For 8 crystals of space group Pmn2_1 that contain germanium, the lattice parameter c, transverse speed of sound, volume per atom and minimum optical phonon frequency were determined by calculation. The method was SevenNet-l3i5 and the code was SevenNet.

| crystal | c (Å) | transverse speed of sound (km/s) | volume per atom (Å³) | min. optical phonon at Γ (cm⁻¹) |
|---|---|---|---|---|
| ZrGeO4 | 4.681 | 4.13 | 11.522 | 100.96 |
| Ti2Ni2SiGe | 7.085 | 3.08 | 13.633 | 111.18 |
| NiRuSiGe | 6.116 | 2.77 | 13.750 | 110.50 |
| Ni2SiGe | 5.684 | 2.55 | 12.864 | 116.49 |
| Si2Ge3Sn | 5.788 | 2.54 | 24.209 | 54.56 |
| NiRuGe2 | 6.237 | 2.35 | 14.486 | 94.37 |
| Pd2SiGe | 6.277 | 1.91 | 15.934 | 62.09 |
| Ir2SiGe | 6.481 | 1.87 | 15.037 | 71.09 |

ZrGeO4 shows the highest transverse speed of sound of the set (4.13 km/s). At the other end lies Ir2SiGe, with 1.87 km/s. The transverse speed of sound and the volume per atom broadly move in opposite directions: where the former is higher, the latter is usually smaller. Si2Ge3Sn and Ir2SiGe run counter to this tendency. The transverse speed of sound of Si2Ge3Sn (2.54 km/s) exceeds that of Ir2SiGe (1.87 km/s), whereas the volume per atom of Si2Ge3Sn (24.209 Å³) is larger than that of Ir2SiGe (15.037 Å³). Despite an almost identical transverse speed of sound, at 2.55 km/s for Ni2SiGe and 2.54 km/s for Si2Ge3Sn, the two crystals differ markedly in volume per atom: 12.864 Å³ against 24.209 Å³.